We calculated the effective electron mass, minimum direct gap and mean nearest-neighbour distance of 9 crystals of space group Pmm2 with PBEsol, using VASP. The results are collected in the table.

| crystal | electron mass (mₑ) | minimum direct gap (eV) | mean nearest-neighbour distance (Å) |
|---|---|---|---|
| LiInSi2O6 | 0.423 | 3.023 | 1.777 |
| ScTi2AuO6 | 0.856 | 1.891 | 1.916 |
| Al4As3P | 0.300 | 1.291 | 2.417 |
| Ga3InAs2P2 | 0.049 | 0.576 | 2.424 |
| Ba2TiPbO6 | 0.304 | 0.893 | 2.139 |
| TaNb3N4 | 0.468 | 0.630 | 2.191 |
| NaZr2AlO6 | 0.493 | 2.489 | 1.989 |
| RbYSeO | 0.378 | 0.758 | 2.464 |
| SrZnAsI | 0.200 | 1.428 | 2.721 |

- On the whole, a larger mean nearest-neighbour distance goes together with a smaller effective electron mass in this table.
- The tendency does not hold for NaZr2AlO6 and LiInSi2O6. With 1.989 Å against 1.777 Å, NaZr2AlO6 has the larger mean nearest-neighbour distance, but with 0.493 mₑ against 0.423 mₑ, its effective electron mass is larger.
- The largest mean nearest-neighbour distance in the table belongs to SrZnAsI, at 2.721 Å. The smallest belongs to LiInSi2O6, at 1.777 Å.